The following table reports calculated net spin moment per atom and mean nearest-neighbour distance for 15 crystals that contain manganese, obtained with PBE in GPAW.

| crystal | net moment per atom (μB) | mean nearest-neighbour distance (Å) |
|---|---|---|
| Mn2ZnO4 (Imma) | 0.3 | 1.959 |
| MnCoAs2 (Pmn2_1) | 0.3 | 2.342 |
| VMnAlC (P-6m2) | 0.3 | 2.151 |
| La2MnAlO6 (P4/mmm) | 0.4 | 2.078 |
| Cs2MnFeS4 (Imm2) | 0.5 | 2.506 |
| CaMnO3 (Pnma) | 0.6 | 2.007 |
| Mn3Al (Fm-3m) | 0.7 | 2.477 |
| Cs4MnCoS4 (I222) | 0.8 | 2.813 |
| Mn3CoNi2P3 (Amm2) | 0.9 | 2.254 |
| Rb2MnSe2 (Ibam) | 1.0 | 2.948 |
| MnFeCoNi9 (P4mm) | 1.1 | 2.491 |
| MnHgTe2 (P-4m2) | 1.2 | 2.770 |
| Mn2CuBiTe4 (Cm) | 1.2 | 2.710 |
| MnFe2Pt3 (P2/m) | 1.8 | 2.649 |
| Mn5CdS6 (C2/m) | 1.9 | 2.536 |

The net spin moment per atom and the mean nearest-neighbour distance are positively correlated: where the net spin moment per atom is larger, the mean nearest-neighbour distance is usually larger too. Comparing Mn5CdS6 and Rb2MnSe2 shows a deviation from this behaviour, since Mn5CdS6 combines a larger net spin moment per atom (1.9 μB against 1.0 μB) with a mean nearest-neighbour distance that is smaller (2.536 Å against 2.948 Å). Values of the mean nearest-neighbour distance span the interval between 1.959 Å, found for Mn2ZnO4, and 2.948 Å, found for Rb2MnSe2.